Calculations with SevenNet-0+D3(BJ) in SevenNet 0.13.0 gave the mean nearest-neighbour distance and formation energy of the 10 crystals that contain tellurium in this table. The formula alone fixes the mean atomic mass, so it is not a result of the calculations.

```
crystal            mean nearest-neighbour distance (Å)  mean atomic mass (u)  formation energy (eV/atom)
TeO2 (Pbca)                                     1.9443                 53.20                     -1.1288
Zn5Te2Se2S (R3m)                                2.4669                 77.21                     -0.5700
ScSb3Te3Se3 (R3m)                               2.8757                102.99                     -0.5580
GaIn3TeSe3 (Cm)                                 2.6116                 97.34                     -0.4554
Bi4TeSe5 (Cm)                                   2.9140                135.84                     -0.3910
ZnBe2Cd3Te6 (P1)                                2.5322                 98.85                     -0.3311
Bi2Sb2Te3S3 (R3m)                               2.9181                114.05                     -0.3203
ZnCd2HgTe4 (Cm)                                 2.7349                125.15                     -0.2999
InSb3Te4Se2 (R3m)                               2.9308                114.84                     -0.2535
Bi3SbTe6 (R3m)                                  3.0801                151.43                     -0.2250
```

As a tendency, the mean nearest-neighbour distance is larger where the mean atomic mass is higher. Bi4TeSe5 breaks this tendency: its mean atomic mass is higher than that of InSb3Te4Se2 (135.84 u against 114.84 u), yet its mean nearest-neighbour distance is smaller (2.9140 Å against 2.9308 Å). Compare ZnCd2HgTe4 with Bi2Sb2Te3S3 as well. The mean atomic mass of ZnCd2HgTe4 is higher (125.15 u versus 114.05 u), while its mean nearest-neighbour distance is smaller (2.7349 Å versus 2.9181 Å), which is another exception.